**Table of effective hole mass and minimum direct gap: crystals of three elements**

This table holds calculated effective hole mass and minimum direct gap for 12 crystals of three elements. The method was rSCAN, and the program was VASP 6.6.1. Unlike the other columns, mean atomic mass is taken from the formula, not calculated.

```
crystal   structure  hole mass (mₑ)  minimum direct gap (eV)  mean atomic mass (u)
HfSiC2         P3m1           1.044                    1.653                 57.65
YAlN2        P4/mmm           0.287                    0.926                 35.98
Tl2CO3     P6_3/mcm           0.399                    1.379                 78.13
Cd2HgF6       P-3m1           2.904                    2.516                 59.93
Si2SnO6        C222           1.989                    4.017                 30.10
K2PtCl6      P4/mnc           2.694                    2.039                 54.00
GaAlAs2       P-4m2           0.194                    1.500                 61.64
SrIn2Se4       Cccm           0.703                    2.275                 90.45
ScInN2        P-4m2           1.126                    2.297                 46.95
HfSi3O8        C2/m           1.512                    4.107                 32.56
HfTiO4         Pmmm           2.142                    2.264                 48.39
Al3InSb4        R3m           0.176                    1.159                 85.35
```

Where the minimum direct gap is larger, the effective hole mass is mostly larger too. An exception is ScInN2. Its minimum direct gap, 2.297 eV, is larger than that of K2PtCl6, 2.039 eV, but its effective hole mass, 1.126 mₑ, is smaller than the 2.694 mₑ of K2PtCl6.